Comparison of crystals of space group F-43m by mean nearest-neighbour distance, band gap and density

We calculate mean nearest-neighbour distance, band gap and density for 19 crystals of space group F-43m with AM05, using SIESTA, and list them below. The mean atomic mass is not a calculated result. It follows from the formula.

\begin{tabular}{lrrrr}
\hline
crystal & mean nearest-neighbour distance (Å) & mean atomic mass (u) & band gap (eV) & density (g/cm³) \\
\hline
SiCO4 & 1.412 & 17.3 & 6.15 & 2.1 \\
TiSiO4 & 1.662 & 23.3 & 4.10 & 1.9 \\
LiAl5S8 & 2.327 & 28.5 & 2.11 & 2.6 \\
ZnAl4CdO8 & 1.947 & 29.6 & 3.23 & 4.8 \\
ZrSiO4 & 1.690 & 30.6 & 5.42 & 2.2 \\
Al5CuS8 & 2.311 & 32.5 & 1.44 & 3.0 \\
Al5AgS8 & 2.355 & 35.7 & 1.26 & 3.2 \\
CsLiCrO4 & 1.927 & 36.5 & 2.94 & 3.2 \\
Al5AuS8 & 2.354 & 42.0 & 1.03 & 3.8 \\
CsLiMoO4 & 2.035 & 42.8 & 4.33 & 3.3 \\
SrMgHfTiO6 & 2.118 & 43.4 & 1.68 & 5.8 \\
KCaZrTaO6 & 2.161 & 44.7 & 2.61 & 5.6 \\
HfSiO4 & 1.684 & 45.1 & 5.38 & 3.2 \\
AlMo4S8 & 2.314 & 51.3 & 0.00 & 4.9 \\
CsLiWO4 & 2.042 & 55.4 & 4.76 & 4.3 \\
Zn2SeS & 2.357 & 60.4 & 1.73 & 4.8 \\
TiCo4Mo & 2.434 & 63.3 & 0.00 & 9.1 \\
TaTeS & 2.571 & 113.5 & 0.00 & 7.9 \\
TiTaRuW & 2.707 & 128.4 & 0.00 & 14.0 \\
\hline
\end{tabular}

Down one group, the band gap shows no steady trend: TiSiO4 4.10 eV, ZrSiO4 5.42 eV, HfSiO4 5.38 eV. As a rule, where the band gap is larger, the mean nearest-neighbour distance is smaller.

Not every pair follows the rule. The band gap of Zn2SeS is larger than that of AlMo4S8, 1.73 eV against 0.00 eV, yet its mean nearest-neighbour distance, 2.357 Å, is larger than that of AlMo4S8, 2.314 Å. Crystals that contain silicon (4 in the table) average 5.26 eV in band gap, against 1.81 eV for the others.

As a rule, AM05 gives band gaps that are smaller than measured ones. These calculations do not show whether all of these crystals can be made. Some exist only on paper.